This table holds calculated values of the work function and density of states near the Fermi level for 7 single layers. All calculations used PBEsol and were run in PySCF.

```
crystal,work function (eV),DOS within 0.2 eV of the Fermi level (states/eV per atom)
LaNdCl4,4.115,0.44
LaNdBr4,4.188,0.44
LaTe3,5.241,0.25
TaSe2,5.434,0.78
FeCl2,5.448,0.68
NbSe2,5.583,0.85
NiCuO4,7.753,0.40
```

Of all entries, NiCuO4 has the largest work function (7.753 eV), while LaNdCl4 has the smallest (4.115 eV). For these crystals, knowing the density of states near the Fermi level tells you little about the work function. The mean work function is 4.515 eV among the 3 crystals that contain lanthanum and 6.054 eV among all others.